This covers 6 sheets that contain tellurium. For each one the table gives layer spacing, density of states near the Fermi level and mean nearest-neighbour distance, calculated with rev-vdW-DF2 in VASP.

<table>
<tr><th>crystal</th><th>form</th><th>layer spacing (Å)</th><th>DOS within 0.2 eV of the Fermi level (states/eV per atom)</th><th>mean nearest-neighbour distance (Å)</th></tr>
<tr><td>FeTe</td><td>4 layers</td><td>6.534</td><td>0.69</td><td>2.5611</td></tr>
<tr><td>Ti2PTe2</td><td>parallel, Te over P</td><td>9.589</td><td>0.47</td><td>2.5954</td></tr>
<tr><td>GeTeSe</td><td>4 layers</td><td>6.447</td><td>0.71</td><td>2.7020</td></tr>
<tr><td>Cu2TeS</td><td>2 layers</td><td>5.775</td><td>0.67</td><td>2.3813</td></tr>
<tr><td>PdPtTeS</td><td>2 layers</td><td>6.264</td><td>0.55</td><td>2.4841</td></tr>
<tr><td>Ni2SbTe2</td><td>2 layers</td><td>7.928</td><td>0.52</td><td>2.5762</td></tr>
</table>

Mean nearest-neighbour distance and layer spacing tend to go together. Where the mean nearest-neighbour distance is larger, the layer spacing is usually larger too. Compare GeTeSe with Ni2SbTe2. GeTeSe has a larger mean nearest-neighbour distance (2.7020 Å against 2.5762 Å). Its layer spacing, though, is smaller: 6.447 Å against 7.928 Å. Cu2TeS has the smallest mean nearest-neighbour distance here, 2.3813 Å. At the other end is GeTeSe, with 2.7020 Å.